## Point defects in crystals that contain germanium: maximum shift of a host atom and maximum gap near the Fermi level

The table below gives the maximum shift of a host atom and maximum gap near the Fermi level of 10 point defects in crystals that contain germanium, as calculated with rev-vdW-DF2 in VASP.

| crystal | crystal structure | defect | max. shift of a host atom (Å) | max. gap near the Fermi level (eV) |
|---|---|---|---|---|
| Ge2Sb2Te5 | P-3m1 | O interstitial, cell of 37 atoms | 0.66 | 0.5 |
| ScGe2SbTe5 | P3m1 | Te vacancy (next to 3 Sc), cell of 35 atoms | 0.19 | 0.5 |
| Ge4TeSe2S | Pm | Te-on-S antisite, cell of 32 atoms | 0.31 | 0.4 |
| Ge2TeS | R3m | S vacancy, cell of 27 atoms | 0.09 | 0.4 |
| GeBiSbSe4 | R3m | Se vacancy (next to 3 Sb), cell of 27 atoms | 0.13 | 0.4 |
| GeBiSb3Te7 | P3m1 | Sb vacancy (site 2 of 3), cell of 35 atoms | 0.19 | 0.3 |
| Sc2Ge2Te5 | P-3m1 | Ge-on-Te antisite (next to 3 Sc), cell of 36 atoms | 0.11 | 0.3 |
| Ge3SnTe2Se2 | R3m | Ge-on-Te antisite (3-fold site), cell of 32 atoms | 0.30 | 0.3 |
| GeSb2Se4 | R3m | Sb-on-Ge antisite, cell of 28 atoms | 0.07 | 0.3 |
| Ge2SeS | Pmn2_1 | Ge interstitial, cell of 33 atoms | 1.45 | 0.3 |

The values of maximum shift of a host atom lie between 0.07 Å, found for the Sb-on-Ge antisite in GeSb2Se4, and 1.45 Å, found for the Ge interstitial in Ge2SeS. The maximum shift of a host atom and the maximum gap near the Fermi level do not appear to be related in any systematic way here. The mean maximum shift of a host atom is 0.62 Å for the 3 crystals that contain sulfur, as against 0.24 Å for the rest of the table.